Here we compare formation energy and volume per atom for 13 crystals of space group P2/m. The values come from calculations with LDA, run in Quantum ESPRESSO. The calculations do not give the mean atomic mass. It follows directly from the formula.

| crystal | formation energy (eV/atom) | volume per atom (Å³) | mean atomic mass (u) |
|---|---|---|---|
| Mg4CdCuO6 | -2.2991 | 9.7 | 31 |
| Sc2AlInN4 | -1.4571 | 10.6 | 36 |
| Mg4CdHgO6 | -2.2600 | 10.4 | 42 |
| CoNiRu2Si8 | -0.4373 | 13.5 | 45 |
| CoPtRu2Si8 | -0.4461 | 14.2 | 57 |
| ReMoC2S2 | 0.4435 | 13.7 | 62 |
| TiIr3O8 | -1.7069 | 10.3 | 63 |
| Mo2AsPO | -0.6251 | 16.5 | 63 |
| TaNbN2 | -1.3727 | 10.3 | 75 |
| ReMoSe2C2 | 0.6417 | 14.9 | 77 |
| CuSbBr4 | -0.7103 | 26.1 | 84 |
| CoRhRu2 | 0.1395 | 12.4 | 91 |
| ReMoTe2C2 | 0.8580 | 17.0 | 94 |

As a rule, a higher formation energy goes with a larger volume per atom. Some crystals may not follow it. ReMoC2S2 goes against this. Its formation energy is higher than that of CuSbBr4, 0.4435 eV/atom against -0.7103 eV/atom. Yet its volume per atom is smaller: 13.7 Å³ against 26.1 Å³. This is not the only exception. CoRhRu2 has a higher formation energy than Mo2AsPO, at 0.1395 eV/atom against -0.6251 eV/atom. But the volume per atom of CoRhRu2 is smaller than that of Mo2AsPO: 12.4 Å³ compared with 16.5 Å³. Of the crystals listed, 3 contain carbon. On average their formation energy is 0.6477 eV/atom, against -1.1175 eV/atom for the rest.